## Results for crystals of space group P3m1: elastic constant C44, elastic constant C11, elastic constant C12 and elastic constant C33

Below are 10 crystals of space group P3m1. Their elastic constant C44, elastic constant C11, elastic constant C12 and elastic constant C33 come from PBEsol calculations run in the unnamed plane-wave code.

| crystal | C44 (GPa) | C11 (GPa) | C12 (GPa) | C33 (GPa) |
|---|---|---|---|---|
| Al2InSbP2 | 29 | 118 | 43 | 129 |
| B3Sb2As | 80 | 255 | 52 | 301 |
| AlAgS2 | 24 | 135 | 52 | 196 |
| Ga2In4As3N3 | 23 | 116 | 67 | 170 |
| HfNbSi | 67 | 190 | 85 | 237 |
| TiCuAg | 41 | 174 | 99 | 215 |
| TiMoSi | 49 | 193 | 126 | 226 |
| YGaInN3 | 77 | 297 | 156 | 344 |
| ZrHfNb2N4 | 144 | 544 | 169 | 573 |
| HfMoCO | 109 | 446 | 183 | 559 |

Crystals with a higher elastic constant C11 mostly have a higher elastic constant C33 as well, though not in every case. Compare Al2InSbP2 and Ga2In4As3N3: the elastic constant C11 is 118 GPa for Al2InSbP2 and 116 GPa for Ga2In4As3N3, while the elastic constant C33 is 129 GPa and 170 GPa. So here the higher elastic constant C11 goes with the lower elastic constant C33. Split by whether they contain hafnium, the crystals give mean elastic constants C33 of 456 GPa (the 3 that do) and 226 GPa (the rest).